Calculated electronic permittivity, mean nearest-neighbour distance and density for crystals that contain tantalum

For 6 crystals that contain tantalum, r2SCAN calculations in the unnamed code yield the electronic permittivity, mean nearest-neighbour distance and density shown in the table.

\begin{tabular}{lrrr}
\hline
crystal & electronic relative permittivity & mean nearest-neighbour distance (Å) & density (g/cm³) \\
\hline
TaCu3Se3S (R3m) & 6.4 & 2.3637 & 5.98 \\
LiTaCu2Se4 (P-42m) & 5.2 & 2.4576 & 5.24 \\
LiTa2AgO6 (R3) & 5.2 & 1.9927 & 8.24 \\
LuTa3O9 (Pnma) & 5.1 & 1.9868 & 9.61 \\
Na2TaNbO6 (R-3) & 5.1 & 2.0614 & 5.84 \\
LuTa2InO8 (P2) & 4.4 & 1.9636 & 8.79 \\
\hline
\end{tabular}

At 9.61 g/cm³, the density of LuTa3O9 is the highest in the set. LiTaCu2Se4 has the lowest, 5.24 g/cm³. The density and the mean nearest-neighbour distance mostly move in opposite directions across the table. TaCu3Se3S and Na2TaNbO6 go the other way. TaCu3Se3S has the higher density, 5.98 g/cm³ against 5.84 g/cm³, and still its mean nearest-neighbour distance is larger, 2.3637 Å against 2.0614 Å.